# Calculated substitution energy, change in volume per atom and distance to the site's neighbours of indium-doped crystals

The following table gathers calculated values of the substitution energy, change in volume per atom and distance to the site's neighbours for 15 indium-doped crystals. All of them come from r2SCAN calculations carried out in the unnamed code.

| crystal | crystal structure | defect | substitution energy (eV) | change in volume (%) | mean distance to neighbours (Å) |
|---|---|---|---|---|---|
| Ti3Ga | P6_3/mmc | In-doped, cell of 24 atoms | 0.8 | 1.93 | 2.894 |
| ZnHg2Te3 | C2 | In-doped, cell of 24 atoms | 0.2 | -0.51 | 2.892 |
| Mo3Ge | Pm-3n | In-doped, cell of 32 atoms | 1.2 | 1.22 | 2.823 |
| ZrTiSi2 | Pmc2_1 | In-doped, cell of 32 atoms | 2.1 | 2.15 | 2.769 |
| Sr3V2O8 | R-3m | In-doped, cell of 26 atoms | 5.9 | -1.12 | 2.705 |
| HfGe2Sn | R3m | In-doped, cell of 28 atoms | 0.1 | -0.07 | 2.679 |
| GeSn | zinc blende | In-doped, cell of 32 atoms | 0.2 | -0.11 | 2.631 |
| MgZn2S3 | R3m | In-doped, cell of 48 atoms | 1.9 | 1.86 | 2.617 |
| Mg2Zn3S5 | R3m | In-doped, cell of 40 atoms | 3.2 | 1.40 | 2.608 |
| CaHgGeSe3 | P-6 | In-doped, cell of 36 atoms | -0.6 | -0.93 | 2.499 |
| TaMo3N4 | P-3m1 | In-doped, cell of 32 atoms | 2.8 | 1.90 | 2.358 |
| ScTaPb2O6 | Amm2 | In-doped, cell of 30 atoms | 1.1 | -0.14 | 2.228 |
| Si4GeSnC4 | Cm | In-doped, cell of 30 atoms | 1.1 | 3.11 | 2.195 |
| GeNi2O4 | spinel | In-doped, cell of 28 atoms | 0.9 | 3.79 | 2.147 |
| Al4C3 | R-3m | In-doped, cell of 63 atoms | 2.3 | 1.18 | 2.064 |

The distance to the site's neighbours is largest for In-doped Ti3Ga (2.894 Å) and smallest for In-doped Al4C3 (2.064 Å). In this table, the change in volume per atom and the distance to the site's neighbours show no clear relation to each other. All defects considered here are neutral. Their energies are given for atoms exchanged with the pure elements.